A table of effective hole mass and minimum direct gap for crystals that contain nitrogen

For 12 crystals that contain nitrogen, effective hole mass and minimum direct gap were computed with VASP at the mBJ level and are collected below. Crystal structures were relaxed beforehand with PBE.

| crystal | structure | hole mass (mₑ) | minimum direct gap (eV) |
|---|---|---|---|
| TaNbN2 | Imm2 | 0.21 | 0.860 |
| YSc2N3 | P-3m1 | 0.40 | 1.645 |
| YSc2GaN4 | P4/mmm | 0.42 | 1.256 |
| Y2ScAlN4 | I4/mmm | 0.42 | 1.446 |
| YSc2InN4 | P4mm | 0.48 | 1.399 |
| GaN | zinc blende | 0.48 | 2.705 |
| YIn2N3 | Immm | 0.54 | 1.495 |
| Sc7InN8 | P2/m | 0.57 | 1.369 |
| YGa2N3 | Immm | 0.69 | 1.971 |
| ScInN2 | C2/m | 0.80 | 2.972 |
| Sc2AlGaN4 | R3m | 0.84 | 2.333 |
| Hf3Si3N8 | R3 | 2.04 | 3.861 |

Among all entries, Hf3Si3N8 has the largest effective hole mass at 2.04 mₑ, while TaNbN2 has the smallest at 0.21 mₑ. In general, minimum direct gap and effective hole mass rise together in this set. An exception is YSc2N3, whose minimum direct gap of 1.645 eV exceeds that of Sc7InN8 (1.369 eV), yet whose effective hole mass (0.40 mₑ) is smaller than that of Sc7InN8 (0.57 mₑ). GaN and YGa2N3 also deviate from this trend. Although GaN has the larger minimum direct gap (2.705 eV against 1.971 eV for YGa2N3), its effective hole mass is smaller, at 0.48 mₑ compared with 0.69 mₑ.